## Lattice parameter a and density of states near the Fermi level of crystals of space group Pmmm that contain germanium

Take 10 crystals of space group Pmmm that contain germanium. Their lattice parameter a and density of states near the Fermi level were worked out with PBEsol in CP2K 2026.2, and that is what the table shows.

| crystal | a (Å) | DOS within 0.2 eV of the Fermi level (states/eV per atom) |
|---|---|---|
| TiTaGe2 | 3.375 | 0.717 |
| Ta3NbGe4 | 3.700 | 0.637 |
| Ti3NbSi2Ge2 | 3.634 | 0.609 |
| Ti2SiGe | 3.639 | 0.603 |
| TiNbSiGe | 3.624 | 0.596 |
| ZrTiSiGe | 3.820 | 0.516 |
| HfTiSiGe | 3.794 | 0.513 |
| Ta3Ge5 | 3.646 | 0.469 |
| PtGe3S4 | 3.727 | 0.344 |
| Ge3SnS4 | 3.888 | 0.025 |

On the whole, the larger the lattice parameter a, the lower the density of states near the Fermi level, as a rule rather than without fail. Compare Ta3NbGe4 with TiNbSiGe. The lattice parameter a is larger for Ta3NbGe4 (3.700 Å against 3.624 Å), but the density of states near the Fermi level of Ta3NbGe4 is higher (0.637 states/eV per atom against 0.596 states/eV per atom). If you split the table, the 3 crystals that contain tantalum come to a mean lattice parameter a of 3.574 Å, and the rest to 3.732 Å. If you run down the column, Ge3SnS4 has the largest lattice parameter a at 3.888 Å, and TiTaGe2 has the smallest at 3.375 Å.

Whether all of these crystals can be made is not something this kind of calculation shows, and some of them exist only on paper.